We calculated the gap between filled and empty levels and maximum atomic spin moment for 8 point defects in crystals that contain sulfur and collected the results in the table below. The method was HSEsol, and the program was VASP 6.6.1. As a first step, done beforehand, the crystal structures had been relaxed with r2SCAN.

```
crystal  crystal structure                               defect  gap between filled and empty levels (eV)  max. spin moment of an atom (μB)
In2S3                 R-3c           Bi-doped, cell of 30 atoms                                     0.000                              0.28
BiSbS3                   –    Pb-doped, sheet, cell of 20 atoms                                     0.000                              0.10
MoS2                     –                      7.14% Cl, sheet                                     0.000                              0.36
CdHgSeS                R3m         Cd vacancy, cell of 27 atoms                                     0.043                              0.22
CaSO4                 Cmcm         Ca vacancy, cell of 47 atoms                                     0.087                              0.26
ZrSeS                    –  Se vacancy, sheet, cell of 35 atoms                                     0.147                              0.00
PbS              rock salt   S-on-Pb antisite, cell of 32 atoms                                     0.353                              0.62
TlBS3               P2_1/c                             12.5% Si                                     0.988                              0.19
```

We also compared the maximum atomic spin moment with the gap between filled and empty levels, but in this table the two showed no clear relation.